# Crystals of two elements: density and volume per atom

The entries in the table are the density and volume per atom of 11 crystals of two elements, computed with PBE in the unnamed plane-wave code.

```json
[
  {"crystal": "CsV (Fd-3m)", "density (g/cm³)": 3.9, "volume per atom (Å³)": 39.2},
  {"crystal": "CsTa (R-3m)", "density (g/cm³)": 8.8, "volume per atom (Å³)": 29.7},
  {"crystal": "GaAs4 (Pm-3m)", "density (g/cm³)": 4.9, "volume per atom (Å³)": 24.9},
  {"crystal": "TiIn2 (fluorite)", "density (g/cm³)": 6.2, "volume per atom (Å³)": 24.7},
  {"crystal": "TlRh2 (fluorite)", "density (g/cm³)": 11.4, "volume per atom (Å³)": 20.0},
  {"crystal": "SiCl (Fd-3m)", "density (g/cm³)": 2.8, "volume per atom (Å³)": 18.6},
  {"crystal": "Be4Se3 (I4/mmm)", "density (g/cm³)": 4.6, "volume per atom (Å³)": 14.2},
  {"crystal": "SiC4 (P6/mmm)", "density (g/cm³)": 2.2, "volume per atom (Å³)": 11.2},
  {"crystal": "SiC (Cmm2)", "density (g/cm³)": 3.2, "volume per atom (Å³)": 10.5},
  {"crystal": "MgH2 (Cmce)", "density (g/cm³)": 1.6, "volume per atom (Å³)": 9.1},
  {"crystal": "Be2C (Fm-3m)", "density (g/cm³)": 2.5, "volume per atom (Å³)": 6.8}
]
```

If the crystals are compared in pairs, the one with the higher density mostly has the larger volume per atom too. An exception is found in TlRh2 and CsV, where the crystal with the higher density, TlRh2 (11.4 g/cm³ against 3.9 g/cm³), has the smaller volume per atom, 20.0 Å³ against 39.2 Å³. It is useful to keep in mind that density equals the mean atomic mass over the volume per atom. If the mass is given in u and the volume in Å³, a factor of 1.6605 converts the result to g/cm³. If we separate the 3 crystals that contain carbon from the others, their mean density is 2.6 g/cm³ against 5.5 g/cm³. The density ranges from 1.6 g/cm³ for MgH2 to 11.4 g/cm³ for TlRh2.

As is usual for PBE, the volumes here are likely to be slightly too large, and the densities slightly too low.